Computed band gap and effective electron mass for crystals that contain hafnium

Below are 6 crystals that contain hafnium. The band gap and effective electron mass shown for them are r2SCAN results from VASP. The geometries were fixed in advance. They had been relaxed with PBEsol. One column is different. The mean atomic mass comes from the formula, not from the calculations.

```
crystal                    mean atomic mass (u)  band gap (eV)  electron mass (mₑ)
BaHfS3 (cubic perovskite)                    82          0.975                0.25
SrHf2PbS6 (Amm2)                             84          1.339                0.43
Zr3HfS8 (P-43m)                              59          1.280                0.46
ZrHfSn2O8 (P422)                             53          3.556                0.47
Ba3Zr2HfO9 (Cmmm)                            61          3.816                0.51
Hf2TiSnO8 (Immm)                             54          2.449                0.84
```

Now compare the band gap with the effective electron mass. Crystals whose band gap is larger mostly have a larger effective electron mass too. This is a tendency, not a strict rule. Compare SrHf2PbS6 with Zr3HfS8. The band gap is 1.339 eV for SrHf2PbS6 and 1.280 eV for Zr3HfS8. The effective electron mass is 0.43 mₑ for SrHf2PbS6 and 0.46 mₑ for Zr3HfS8. So here the trend breaks, since the effective electron mass of SrHf2PbS6 is smaller.